Calculated maximum atomic spin moment and band gap for crystals that contain oxygen

I calculated the maximum atomic spin moment and band gap for 8 crystals that contain oxygen with HSE06, using the unnamed code, and put the results in the table below. For the geometries, I used structures that had already been relaxed with rVV10, a different method.

| crystal | structure | max. spin moment of an atom (μB) | band gap (eV) |
|---|---|---|---|
| NiH2O2 | P-3m1 | 1.7 | 4.57 |
| MnCrAl2Cl4O4 | Fmm2 | 3.4 | 1.83 |
| FeH2O2 | P-3m1 | 3.5 | 2.57 |
| FeNiH4O4 | P2/m | 3.5 | 2.59 |
| CrAlCl2O2 | Pmm2 | 2.5 | 3.61 |
| NiO | P4/nmm | 1.5 | 0.00 |
| CoCuH4O4 | P-1 | 2.6 | 3.10 |
| MnFeH4O4 | P2/m | 4.3 | 2.48 |

- MnFeH4O4 has the largest maximum atomic spin moment in the table (4.3 μB), and NiO has the smallest maximum atomic spin moment (1.5 μB).
- In this set, knowing the band gap doesn't tell you much about the maximum atomic spin moment.
- The mean maximum atomic spin moment is 3.8 μB among the 3 crystals that contain iron and 2.3 μB among the remaining ones.